### Density, net spin moment per atom and volume per atom of crystals that contain copper

Let's look at 10 crystals that contain copper. We use the unnamed code with r2SCAN to calculate their density, net spin moment per atom and volume per atom, and the table sums them up. Keep in mind that calculations like these cannot show whether every one of these crystals can be made. Some exist only on paper.

```
crystal        structure  density (g/cm³)  net moment per atom (μB)  volume per atom (Å³)
MnCo2Ni2CuPt2     P4/mmm             12.3                      1.16                  12.5
CoNi3Cu4             R3m              9.2                      0.45                  11.0
TbCuAs2           P4/nmm              8.3                      1.52                  18.7
ErYCu2           Heusler              7.8                      0.71                  20.3
Cu2GeSnO6             R3              6.7                      0.20                  10.3
CuGeO3               R-3              6.3                      0.20                   9.8
NiCuO2              R-3m              6.2                      0.25                  10.3
Li2CuWMoO8            P1              5.8                      0.08                  10.7
Cu6SiO8            F-43m              4.2                      0.40                  14.3
MnCu2SiS4         Pmn2_1              3.8                      0.62                  18.4
```

The volume per atom runs from 9.8 Å³ for CuGeO3 up to 20.3 Å³ for ErYCu2. Volume per atom and net spin moment per atom tend to move together here: a larger volume per atom usually comes with a larger net spin moment per atom. MnCu2SiS4 breaks this: its volume per atom is 18.4 Å³ against 12.5 Å³ for MnCo2Ni2CuPt2, so it has the larger volume per atom, yet its net spin moment per atom of 0.62 μB is smaller than the 1.16 μB of MnCo2Ni2CuPt2.